**Crystals of space group Cmc2_1: volume per atom and Young's modulus**

The following values of volume per atom and Young's modulus were calculated for 12 crystals of space group Cmc2_1 with PBEsol, using the unnamed plane-wave code.

```
crystal    volume per atom (Å³)  Young's modulus (GPa)
ZnCd2Te3                 31.916                     44
K2SeS2                   26.532                     32
Si2Ge3Sn                 23.313                    115
Al3As2P                  21.999                    102
Cu2GeSe2S                20.001                     81
MnS                      19.311                     38
Ga3P2N                   16.675                    159
YTaO4                    13.033                    176
MgZrTiO5                 12.328                    171
Zn2GaNO2                 11.676                    153
InB2N3                    8.276                    384
AlB2N3                    7.196                    513
```

Where the Young's modulus is higher, the volume per atom is usually smaller. Si2Ge3Sn and MnS run against this tendency: Si2Ge3Sn has the higher Young's modulus (115 GPa against 38 GPa), yet its volume per atom is larger (23.313 Å³ against 19.311 Å³). The 4 crystals that contain nitrogen have a mean Young's modulus of 302 GPa, the others one of 95 GPa. Of the crystals listed, AlB2N3 has the highest Young's modulus (513 GPa) and K2SeS2 the lowest Young's modulus (32 GPa).